Bismuth vacancies in crystals that contain selenium compared by outward shift of the neighbours, defect formation energy and maximum shift of a host atom

Using LDA in CP2K, outward shift of the neighbours, defect formation energy and maximum shift of a host atom were calculated for 6 bismuth vacancies in crystals that contain selenium, and the table gives the results.

| crystal | crystal structure | defect | mean outward shift of neighbours (Å) | defect formation energy (eV) | max. shift of a host atom (Å) |
|---|---|---|---|---|---|
| BiSbSe3 | – | Bi vacancy, sheet, cell of 34 atoms | −0.021 | 2.90 | 0.13 |
| TlBiTeSe | R3m | Bi vacancy, cell of 27 atoms | 0.070 | 2.44 | 0.17 |
| SnBiSbSe4 | R3m | Bi vacancy, cell of 27 atoms | 0.053 | 1.97 | 0.19 |
| Bi4Se3 | R-3m | Bi vacancy (next to 3 Bi and 3 Se), cell of 27 atoms | −0.098 | 1.16 | 0.21 |
| Bi6Te5Se | P3m1 | Bi vacancy (site 6 of 6), cell of 35 atoms | −0.325 | 1.72 | 0.34 |
| BiSbTe2Se | Cm | Bi vacancy (next to 1 Se and 5 Te), cell of 29 atoms | −0.027 | 1.75 | 0.43 |

- The defect formation energy and the maximum shift of a host atom tend to move in opposite directions: a crystal whose defect formation energy is higher usually has a smaller maximum shift of a host atom.
- Compare the Bi vacancy in BiSbTe2Se with the Bi vacancy in Bi4Se3: the Bi vacancy in BiSbTe2Se has the higher defect formation energy, 1.75 eV against 1.16 eV, and still its maximum shift of a host atom (0.43 Å) is larger than that of the Bi vacancy in Bi4Se3 (0.21 Å).
- The defect formation energy is highest for the Bi vacancy in BiSbSe3 (2.90 eV) and lowest for the Bi vacancy in Bi4Se3 (1.16 eV).